The table lists the change in volume per atom, density of states near the Fermi level and distance to the site's neighbours of 10 point defects in crystals that contain germanium, calculated with PBEsol in VASP.

| crystal | crystal structure | defect | change in volume (%) | DOS within 0.4 eV of the Fermi level (states/eV per atom) | mean distance to neighbours (Å) |
|---|---|---|---|---|---|
| TaSiGe | P3_212 | 11.1% Al | 0.5 | 0.31 | 2.75 |
| Pt4SiGe3 | Pm | 6.25% Ag | 0.8 | 0.29 | 2.74 |
| GeSn | I-4m2 | 12.5% As, +1.5% biaxial strain in the (001) plane | 0.8 | 0.18 | 2.73 |
| Si3Ge2SnC2 | Pmm2 | 25% Bi, +3% biaxial strain in the (001) plane | 4.3 | 0.22 | 2.71 |
| Ti2Si3Ge | P2 | 25% Nb | 1.0 | 0.29 | 2.71 |
| LaRhGe3 | I4mm | Sn-doped, cell of 25 atoms | 1.8 | 0.32 | 2.68 |
| Pt2SiGe | Pmn2_1 | Ga-doped, cell of 32 atoms | −0.3 | 0.25 | 2.67 |
| PdPt3Si2Ge2 | Pm | 12.5% Ga | −0.3 | 0.25 | 2.64 |
| Si4Ge3Sn | P3m1 | Pb-doped, cell of 32 atoms | 0.5 | 0.09 | 2.58 |
| Si2GeC2 | R3m | 8.33% In | 3.5 | 0.08 | 2.20 |

Grouping the crystals showed that the 3 that contain platinum had an average change in volume per atom of 0.1 %, while the remaining ones had an average of 1.8 %. The change in volume per atom and the density of states near the Fermi level did not show any consistent trend with respect to each other in this set.